## Table of mean nearest-neighbour distance and density for crystals of four elements

Calculated mean nearest-neighbour distance and density (method PET-OMat-S, code UPET) are tabulated for 11 crystals of four elements. The mean atomic mass follows directly from the composition and is not a calculated quantity.

```
crystal              mean nearest-neighbour distance (Å)  density (g/cm³)  mean atomic mass (u)
Mg4SiSn3P8 (P3m1)                                 2.4206            3.067                  45.6
AlGaIn2P4 (Fmm2)                                  2.4299            3.985                  56.3
MgCdGe2O4 (R3m)                                   2.0581            4.909                  43.2
In4SbAsP2 (P1)                                    2.6309            5.027                  89.7
MgGa2GeN4 (I-4)                                   1.9377            5.106                  36.6
Al4Ni2AgRh (P4/mmm)                               2.5798            6.692                  54.5
LaZn2SnAs (P4/nmm)                                2.7585            6.780                  92.7
TiCoNiCu (P4mm)                                   2.4944            7.809                  57.3
AlNiCuRh (Pmm2)                                   2.5445            8.275                  63.0
MgPb2TeO6 (Fm-3m)                                 2.1415            8.349                  66.2
NiAuSn6Bi2 (C2)                                   2.7803            8.841                 138.6
```

Across the table, mean atomic mass and mean nearest-neighbour distance largely rise together. MgPb2TeO6 and Al4Ni2AgRh do not follow this: MgPb2TeO6 has the higher mean atomic mass (66.2 u against 54.5 u), but its mean nearest-neighbour distance is smaller (2.1415 Å against 2.5798 Å). The largest mean nearest-neighbour distance belongs to NiAuSn6Bi2 and the smallest mean nearest-neighbour distance to MgGa2GeN4.